Crystals that contain molybdenum: computed mean nearest-neighbour distance and Poisson's ratio

For 9 crystals that contain molybdenum, the mean nearest-neighbour distance and Poisson's ratio were calculated with MACE-MPA-0 using MACE. The values are given below. Unlike the other columns, the mean atomic mass is taken from the formula rather than from the calculations. Whether each of these crystals can be made is not settled by calculations like these, and some exist only on paper.

```
crystal             mean atomic mass (u)  mean nearest-neighbour distance (Å)  Poisson's ratio
Nb3Mo4 (C2/m)                       94.6                                 2.75             0.35
Mo3B (Cmcm)                         74.7                                 2.33             0.36
Cd2MoC2 (Imm2)                      69.0                                 2.18             0.38
MnNi2Mo (Pmmm)                      67.1                                 2.52             0.28
MgMoPb2O6 (Fm-3m)                   63.1                                 2.14             0.31
Mo3Si4Ge2 (C2)                      60.6                                 2.57             0.24
CrMo7N8 (Pmm2)                      52.2                                 2.13             0.28
TaNbAl12Mo2 (Pmmm)                  49.3                                 2.65             0.24
CaMoSnO6 (P312)                     39.0                                 2.03             0.30
```

On the whole, mean atomic mass increases along with Poisson's ratio: where the Poisson's ratio is higher, the mean atomic mass is usually higher too. A counterexample is given by CaMoSnO6 and Mo3Si4Ge2. Although CaMoSnO6 has the higher Poisson's ratio (0.30 against 0.24), a lower mean atomic mass is obtained for it (39.0 u against 60.6 u). This is also observed for Cd2MoC2 and Nb3Mo4. Here, Cd2MoC2 is found to have the higher Poisson's ratio of the two (0.38, against 0.35 for Nb3Mo4), but a mean atomic mass of 69.0 u, which is lower than the 94.6 u of Nb3Mo4.